Results for crystals that contain molybdenum: formation energy, bulk modulus and Debye temperature

Calculated values of formation energy, bulk modulus and Debye temperature are reported here for 20 crystals that contain molybdenum. All calculations used PET-OMat-S as implemented in UPET.

| crystal | formation energy (eV/atom) | bulk modulus (GPa) | elastic Debye temperature (K) |
|---|---|---|---|
| MoC (NiAs type) | -0.031 | 336.4 | 763.97 |
| NbCrMo2N4 (P2/m) | -0.583 | 302.1 | 740.95 |
| TiMoCN (P4/mmm) | -0.653 | 284.3 | 646.47 |
| ZrMoN2 (P-3m1) | -0.874 | 258.9 | 636.12 |
| HfMo2N3 (C2/m) | -0.788 | 293.9 | 608.81 |
| TiNbMoC2 (R3m) | -0.529 | 225.1 | 577.82 |
| TiMoN2 (R-3m) | -0.981 | 313.4 | 566.64 |
| Ta2Nb2WMoC3N3 (Cm) | -0.586 | 319.4 | 561.25 |
| Ti2Mo2C3 (R3m) | -0.370 | 214.9 | 545.83 |
| RuMoN2 (P6_3/mmc) | -0.013 | 284.7 | 541.80 |
| Cr2WMoN2 (P4mm) | -0.243 | 308.8 | 537.70 |
| Al3Mo3SiGe2 (C2) | -0.306 | 162.1 | 514.09 |
| TaNbMoP3 (P3m1) | -0.845 | 194.9 | 513.53 |
| Nb3WMo2C3 (P3m1) | -0.315 | 239.8 | 487.66 |
| TiCoNiMo (F-43m) | -0.055 | 188.8 | 395.15 |
| AlPtMo6 (Pm-3) | -0.203 | 218.8 | 385.75 |
| TiMoGe (P-62m) | -0.424 | 168.9 | 385.18 |
| Ti3Rh2Mo (P4/mmm) | -0.601 | 177.9 | 343.77 |
| Ta2W2Mo (Cm) | -0.087 | 241.7 | 293.10 |
| Ag3Mo5 (C2/m) | 0.506 | 177.5 | 236.77 |

Crystals with a higher Debye temperature tend to have a higher bulk modulus as well. Compared with Ta2W2Mo, Al3Mo3SiGe2 has a higher Debye temperature (514.09 K against 293.10 K) but a lower bulk modulus (162.1 GPa against 241.7 GPa), contrary to the tendency. Separating the 8 crystals that contain nitrogen from the others gives mean bulk moduli of 295.7 GPa and 212.2 GPa, respectively.